### Table of elastic constant C33, elastic constant C13 and density for crystals of space group P3m1

Recorded below are the elastic constant C33, elastic constant C13 and density of 9 crystals of space group P3m1. Every value was calculated with PBEsol using the unnamed plane-wave code.

```json
[
  {"crystal": "TiMo2SiC4", "C33 (GPa)": 228, "C13 (GPa)": 176.61, "density (g/cm³)": 5.42},
  {"crystal": "ZrHf2TaN4", "C33 (GPa)": 558, "C13 (GPa)": 166.42, "density (g/cm³)": 12.67},
  {"crystal": "NbWSi2C4", "C33 (GPa)": 468, "C13 (GPa)": 140.88, "density (g/cm³)": 6.74},
  {"crystal": "NbAlCO", "C33 (GPa)": 214, "C13 (GPa)": 88.49, "density (g/cm³)": 4.94},
  {"crystal": "In6PN5", "C33 (GPa)": 194, "C13 (GPa)": 78.90, "density (g/cm³)": 6.48},
  {"crystal": "SiSnC2", "C33 (GPa)": 421, "C13 (GPa)": 61.74, "density (g/cm³)": 5.44},
  {"crystal": "Mg6Se5S", "C33 (GPa)": 69, "C13 (GPa)": 36.45, "density (g/cm³)": 3.11},
  {"crystal": "GaIn2As3", "C33 (GPa)": 115, "C13 (GPa)": 33.09, "density (g/cm³)": 5.50},
  {"crystal": "Al2BiP", "C33 (GPa)": 118, "C13 (GPa)": 31.32, "density (g/cm³)": 4.76}
]
```

The elastic constant C13 and the elastic constant C33 broadly go together: crystals whose elastic constant C13 is higher mostly have a higher elastic constant C33. The tendency fails for TiMo2SiC4 relative to NbWSi2C4: the elastic constant C13 is higher for TiMo2SiC4 (176.61 GPa, as against 140.88 GPa), whereas the elastic constant C33 is lower (228 GPa, as against 468 GPa).

Another exception is found for NbAlCO and SiSnC2. The elastic constant C13 of NbAlCO (88.49 GPa) is higher than that of SiSnC2 (61.74 GPa), whereas the elastic constant C33 of NbAlCO, at 214 GPa, is lower than the 421 GPa obtained for SiSnC2. No crystal in the table exceeds ZrHf2TaN4 in elastic constant C33 (558 GPa), and none falls below Mg6Se5S (69 GPa).